The table lists the ionisation energy, minimum direct gap and electron affinity of 11 sheets that contain sulfur, calculated with r2SCAN in VASP. Structural relaxation was carried out beforehand with PBEsol.

| crystal | ionisation energy (eV) | minimum direct gap (eV) | electron affinity (eV) |
|---|---|---|---|
| GeS | 4.71 | 1.75 | 3.11 |
| MoSeS | 5.75 | 1.74 | 4.02 |
| ZrS3 | 6.23 | 1.54 | 4.79 |
| Bi2Sb2Te2SeS3 | 6.04 | 1.47 | 4.69 |
| CdSnSb2S6 | 5.79 | 1.43 | 4.71 |
| Hf4SeS7 | 6.49 | 1.36 | 5.13 |
| Zr3Se2S4 | 6.18 | 1.09 | 5.23 |
| TiSnS4 | 6.64 | 1.03 | 6.31 |
| HfSn3Se6S2 | 6.39 | 0.61 | 5.80 |
| As4Te3S3 | 4.87 | 0.59 | 4.65 |
| Hf3SnS8 | 6.79 | 0.49 | 6.29 |

In general, the electron affinity is larger where the ionisation energy is higher. Compared with As4Te3S3, MoSeS has a higher ionisation energy (5.75 eV against 4.87 eV) and nevertheless a smaller electron affinity (4.02 eV against 4.65 eV). The ionisation energy ranges from 4.71 eV for GeS to 6.79 eV for Hf3SnS8.